This screening covered 8 crystals that contain bromine. Their minimum direct gaps were computed with PBE in Quantum ESPRESSO and are collected in the table. The mean atomic mass column needs no calculation, since it is fixed by the formula of each crystal.

| crystal | structure | minimum direct gap (eV) | mean atomic mass (u) |
|---|---|---|---|
| LiBr | zinc blende | 4.9 | 43.42 |
| Mn2PBr | R-3m | 1.0 | 55.19 |
| CsKPdBr4 | Pmmm | 1.3 | 85.43 |
| RbSrIBr2 | P4/mmm | 3.9 | 91.96 |
| BaBr2 | Pnma | 4.4 | 99.05 |
| Mn2BiBr | P-6m2 | 0.4 | 99.69 |
| RbPbBr3 | cubic perovskite | 1.8 | 106.48 |
| PbBr2 | fluorite | 2.8 | 122.34 |

We see no consistent pattern linking minimum direct gap to mean atomic mass among these crystals. Mn2BiBr and LiBr mark the lower and upper limits of the minimum direct gap, with 0.4 eV and 4.9 eV respectively.